Distance to the site's neighbours and change in volume per atom of point defects in crystals that contain chromium

For each of 10 point defects in crystals that contain chromium, the table gives the distance to the site's neighbours and change in volume per atom as calculated with PET-OMat-S in UPET 0.3.1.

<table>
<tr><th>crystal</th><th>crystal structure</th><th>defect</th><th>mean distance to neighbours (Å)</th><th>change in volume (%)</th></tr>
<tr><td>ThCr2Si2</td><td>I4/mmm</td><td>Ta-doped, cell of 25 atoms</td><td>3.148</td><td>-3.701</td></tr>
<tr><td>TaV4Cr</td><td>F-43m</td><td>Zr-doped, cell of 24 atoms</td><td>2.971</td><td>1.194</td></tr>
<tr><td>Cr2MoSi6</td><td>C222</td><td>Ta-doped, cell of 36 atoms</td><td>2.602</td><td>0.794</td></tr>
<tr><td>CrCuS2</td><td>R3m</td><td>Zn-doped, cell of 28 atoms</td><td>2.601</td><td>0.904</td></tr>
<tr><td>NaCrSe2</td><td>R-3m</td><td>25% Pt</td><td>2.580</td><td>1.121</td></tr>
<tr><td>Cr3Si</td><td>Fm-3m</td><td>Mo-doped, cell of 32 atoms</td><td>2.551</td><td>1.354</td></tr>
<tr><td>Cr3C2</td><td>Pnma</td><td>12.5% P</td><td>2.280</td><td>4.702</td></tr>
<tr><td>HfTaCr4N6</td><td>P3m1</td><td>8.33% Ru</td><td>2.235</td><td>0.662</td></tr>
<tr><td>CrN</td><td>I4/mmm</td><td>C-doped, cell of 32 atoms</td><td>2.030</td><td>0.128</td></tr>
<tr><td>LaCrO3</td><td>R-3c</td><td>Co-doped, cell of 40 atoms</td><td>1.964</td><td>-1.023</td></tr>
</table>

In this table the change in volume per atom and the distance to the site's neighbours show no clear relation. Values of change in volume per atom range from -3.701 % for Ta-doped ThCr2Si2 to 4.702 % for Cr3C2 with 12.5% P.